We worked through 10 films with (110) faces in VASP, computing the electron affinity and band gap of each with HSE06, and the results went into the table below. We did not relax the structures in these runs. That had been done beforehand with LDA.

```
crystal,crystal structure,film,electron affinity (eV),band gap (eV)
GaSb(110),zinc blende,6.4 Å,4.6,0.29
GaAs(110),Pa-3,12.2 Å,4.2,0.76
AlSb(110),zinc blende,10.8 Å,4.2,1.11
AlP(110),zinc blende,7.7 Å,4.2,2.09
InAlN2(110),I-42d,6.6 Å,3.8,2.16
CdTe(110),zinc blende,6.8 Å,3.4,2.29
ScAlN2(110),P4/mmm,8.5 Å,1.6,2.55
ZnSe(110),zinc blende,9.8 Å,3.2,3.06
ZnTe(110),zinc blende,4.2 Å,2.5,3.33
TiO2(110),I4_1/amd,5.3 Å,3.8,4.46
```

Crystals whose band gap was larger usually had an electron affinity that was smaller, with some exceptions. TiO2(110) and ScAlN2(110) were among the cases that broke the trend. With 4.46 eV, TiO2(110) had a band gap that was larger than the 2.55 eV of ScAlN2(110), and still its electron affinity of 3.8 eV was larger than the 1.6 eV of ScAlN2(110). The largest electron affinity in the table belonged to GaSb(110) (4.6 eV), and the smallest electron affinity belonged to ScAlN2(110) (1.6 eV).